### The density, Fermi velocity and maximum zone-centre phonon frequency without LO shift of crystals that contain tantalum

Using SIESTA and WC, we calculated the density, Fermi velocity and maximum zone-centre phonon frequency without LO shift for 8 crystals that contain tantalum, and the table shows the results. The mean atomic mass is not a calculated result. It follows directly from each crystal's formula.

```json
[
  {"crystal": "Ta3Nb (Cmmm)", "mean atomic mass (u)": 159, "density (g/cm³)": 14.87, "mean Fermi velocity (×10⁵ m/s)": 4.6, "max. phonon at Γ, no LO shift (cm⁻¹)": 164.87},
  {"crystal": "TaSi (rock salt)", "mean atomic mass (u)": 105, "density (g/cm³)": 10.39, "mean Fermi velocity (×10⁵ m/s)": 6.6, "max. phonon at Γ, no LO shift (cm⁻¹)": 368.25},
  {"crystal": "TaC (rock salt)", "mean atomic mass (u)": 96, "density (g/cm³)": 14.50, "mean Fermi velocity (×10⁵ m/s)": 9.7, "max. phonon at Γ, no LO shift (cm⁻¹)": 558.32},
  {"crystal": "TaB (rock salt)", "mean atomic mass (u)": 96, "density (g/cm³)": 13.36, "mean Fermi velocity (×10⁵ m/s)": 6.4, "max. phonon at Γ, no LO shift (cm⁻¹)": 601.64},
  {"crystal": "TaTeF2 (P4/mmm)", "mean atomic mass (u)": 87, "density (g/cm³)": 6.61, "mean Fermi velocity (×10⁵ m/s)": 5.2, "max. phonon at Γ, no LO shift (cm⁻¹)": 550.06},
  {"crystal": "ZrTaSi2 (R-3m)", "mean atomic mass (u)": 82, "density (g/cm³)": 7.64, "mean Fermi velocity (×10⁵ m/s)": 5.1, "max. phonon at Γ, no LO shift (cm⁻¹)": 371.67},
  {"crystal": "TaNbC2 (P4/mmm)", "mean atomic mass (u)": 74, "density (g/cm³)": 11.17, "mean Fermi velocity (×10⁵ m/s)": 8.7, "max. phonon at Γ, no LO shift (cm⁻¹)": 622.96},
  {"crystal": "TiTaCN (P4/mmm)", "mean atomic mass (u)": 64, "density (g/cm³)": 10.27, "mean Fermi velocity (×10⁵ m/s)": 7.7, "max. phonon at Γ, no LO shift (cm⁻¹)": 626.92}
]
```

There is a clear tendency here for a higher Fermi velocity to come with a higher maximum zone-centre phonon frequency without LO shift. The trend does not hold for TaSi and TaTeF2. With 6.6 ×10⁵ m/s against 5.2 ×10⁵ m/s, TaSi is the one whose Fermi velocity is higher, but its maximum zone-centre phonon frequency without LO shift is lower (368.25 cm⁻¹ against 550.06 cm⁻¹). Likewise, TaC has a higher Fermi velocity than TiTaCN (9.7 ×10⁵ m/s and 7.7 ×10⁵ m/s respectively), yet its maximum zone-centre phonon frequency without LO shift is lower: 558.32 cm⁻¹, compared with 626.92 cm⁻¹ for TiTaCN.